Listed below are 16 point defects in crystals that contain cadmium, each with its distance to the site's neighbours and change in volume per atom as calculated with PET-OMat-S in UPET 0.3.1.

| crystal | crystal structure | defect | mean distance to neighbours (Å) | change in volume (%) |
|---|---|---|---|---|
| Cd3Te2Se | P31m | 25% As | 2.630 | −3.751 |
| AlCd2AgTe4 | Amm2 | 25% Fe | 2.666 | −3.084 |
| CdCO3 | R-3c | 25% Ga | 2.232 | −2.235 |
| MgCd | P3m1 | 16.7% Li | 3.089 | −1.633 |
| Cd5HgSe5S | R3 | Li-doped, cell of 24 atoms | 2.567 | −1.613 |
| BeCdSn2P4 | I-4 | Ga-doped, cell of 32 atoms | 2.390 | −1.534 |
| CdHgTeSe | R3m | Ga-doped, cell of 28 atoms | 2.628 | −0.993 |
| ZnCdSn2Sb4 | I-4 | Nb-doped, cell of 32 atoms | 2.721 | −0.840 |
| CdSiAs2 | I-42d | 10% Ga | 2.560 | −0.564 |
| Mg2ZnCdTe4 | P3m1 | Li-doped, cell of 32 atoms | 2.780 | 0.242 |
| CdGeN2 | P3m1 | 25% C | 1.894 | 0.445 |
| Cd4Hg2Se5S | P3m1 | Cl-doped, cell of 36 atoms | 2.964 | 0.991 |
| CdS | zinc blende | Gd-doped, cell of 32 atoms | 2.660 | 1.371 |
| ZnCdHgS3 | P3m1 | In-doped, +2% biaxial strain in the (0001) plane, cell of 24 atoms | 2.578 | 1.420 |
| Cd2SiGeO6 | R3 | Bi-doped, cell of 40 atoms | 2.233 | 5.292 |
| Cd3Hg2S5 | R3m | 20% Bi | 2.955 | 7.332 |

At the top of the range in change in volume per atom stands Cd3Hg2S5 with 20% Bi with 7.332 %, while Cd3Te2Se with 25% As, with −3.751 %, sits at the bottom. Here the distance to the site's neighbours and the change in volume per atom appear to vary independently of each other. Despite almost equal distances to the site's neighbours, 2.232 Å for CdCO3 with 25% Ga and 2.233 Å for Bi-doped Cd2SiGeO6, the two differ clearly in change in volume per atom: −2.235 % against 5.292 %.